For this screening we calculated the elastic constant C12, mean nearest-neighbour distance and elastic constant C11 of 15 crystals of space group I-4 using PET-OMAD-S as implemented in UPET 0.3.1, and the results are collected in the table.

```
crystal     C12 (GPa)  mean nearest-neighbour distance (Å)  C11 (GPa)
ZrSi5N8        307.26                                1.759     215.72
MgIn2GeN4      118.23                                1.975     190.63
CaMgW2O8        79.20                                1.891     143.38
Ca2TiGeP4       64.65                                2.466     118.71
Al5AsP4         51.32                                2.377     125.31
CaMgW2Se8       48.69                                2.421      54.91
Ag2SnPbTe4      33.82                                2.809      40.83
ZnIn2S4         31.48                                2.376      47.01
GaCuSiSe4       25.10                                2.332      66.95
ScCdSbS4        24.15                                2.479      18.77
ZnAl2Te4        21.80                                2.636      49.05
Al2CdTe4        17.60                                2.660      42.42
HfSnTe4          6.11                                2.738      21.13
GeSnSe4          0.31                                2.404      24.36
GaPO4           −9.08                                1.593      56.41
```

Among these crystals, ZrSi5N8 has the highest elastic constant C12, at 307.26 GPa, while GaPO4 has the lowest elastic constant C12, at −9.08 GPa. Crystals with a higher elastic constant C12 mostly have a higher elastic constant C11 as well, though the trend is not strict. Not every crystal fits, though. Ag2SnPbTe4 has an elastic constant C12 of 33.82 GPa against −9.08 GPa for GaPO4, but its elastic constant C11, at 40.83 GPa, is lower than the 56.41 GPa of GaPO4. These results don't show which of the crystals can be made in practice, and a few of them exist only on paper.